### Table of formation energy, mean nearest-neighbour distance and density of states near the Fermi level for crystals that contain niobium

This table collects calculated formation energy, mean nearest-neighbour distance and density of states near the Fermi level for 11 crystals that contain niobium. All values come from r2SCAN calculations carried out in the unnamed code.

```
crystal            formation energy (eV/atom)  mean nearest-neighbour distance (Å)  DOS within 0.2 eV of the Fermi level (states/eV per atom)
TaNbB2 (P-6m2)                        -0.1898                                 2.22                                                        0.1
LiNb2O5 (Cmmm)                        -2.6445                                 2.07                                                        0.2
Ta2Nb3N5 (C2/m)                       -1.1110                                 2.16                                                        0.3
TaNb3C4 (R-3m)                        -0.7092                                 2.23                                                        0.4
ZrNbN2 (P4/nmm)                       -1.5232                                 2.20                                                        0.4
SrNbAl2O6 (I-42m)                     -2.9092                                 1.98                                                        0.4
TiNbAl4 (Amm2)                        -0.4458                                 2.71                                                        0.4
TiNbCN (P4mm)                         -1.2268                                 2.16                                                        0.4
HfNbSiC (P4/mmm)                      -0.1728                                 2.44                                                        0.4
NbMo5 (P2/m)                          -0.0552                                 2.72                                                        0.5
Ti5Nb (P-62m)                          0.0585                                 2.90                                                        1.4
```

On the whole, the mean nearest-neighbour distance is larger where the formation energy is higher. Compared with ZrNbN2, Ta2Nb3N5 has the higher formation energy (-1.1110 eV/atom against -1.5232 eV/atom) and yet the smaller mean nearest-neighbour distance (2.16 Å against 2.20 Å). No crystal in the table exceeds the mean nearest-neighbour distance of Ti5Nb, which is 2.90 Å, and none falls below that of SrNbAl2O6, which is 1.98 Å.